### Calculated ionisation energy, band gap and mean nearest-neighbour distance of films that contain tellurium

This table gives the ionisation energy, band gap and mean nearest-neighbour distance of 11 films that contain tellurium. The figures were calculated, using PBEsol within the unnamed code.

\begin{tabular}{lrrrrr}
\hline
crystal & crystal structure & film & ionisation energy (eV) & band gap (eV) & mean nearest-neighbour distance (Å) \\
\hline
TeO2(101) & P4\_12\_12 & 8.1 Å & 6.1 & 2.33 & 1.906 \\
Zn3Hg2TeS4(11-20) & – & 8 Å, Te at the surface & 5.5 & 1.51 & 2.368 \\
ZnHgTeSe(11-20) & R3m & 4.3 Å & 5.4 & 1.60 & 2.478 \\
In2CuAgTe2Se2(100) & C2 & 15.2 Å & 4.9 & 0.69 & 2.522 \\
ZnHg3Te2Se2(010) & Cm & 4.4 Å & 5.2 & 1.41 & 2.537 \\
GeSn4Te2S3(010) & R3m & 6.2 Å & 4.6 & 0.42 & 2.616 \\
Ge2SnTe2Se(010) & Cm & 6.3 Å & 4.7 & 0.39 & 2.652 \\
GaHgSbTe(11-20) & R3m & 11.1 Å & 4.7 & 0.64 & 2.660 \\
Zn2CdHg2Te5(010) & Imm2 & 6.7 Å & 5.0 & 1.04 & 2.687 \\
CdPbTe2(11-20) & R-3m & 4.5 Å & 4.9 & 1.01 & 2.830 \\
KAgTe(100) & P4/nmm & 9.4 Å & 3.5 & 0.90 & 2.942 \\
\hline
\end{tabular}

For the ionisation energy, the extremes are TeO2(101) (6.1 eV) and KAgTe(100) (3.5 eV), the former being the highest and the latter the lowest. There is a tendency, rather than a strict rule, for a higher ionisation energy to accompany a larger band gap. The trend does not hold for Ge2SnTe2Se(010) and KAgTe(100). Although the ionisation energy of Ge2SnTe2Se(010) is higher (4.7 eV against 3.5 eV), its band gap of 0.39 eV is smaller than the 0.90 eV of KAgTe(100).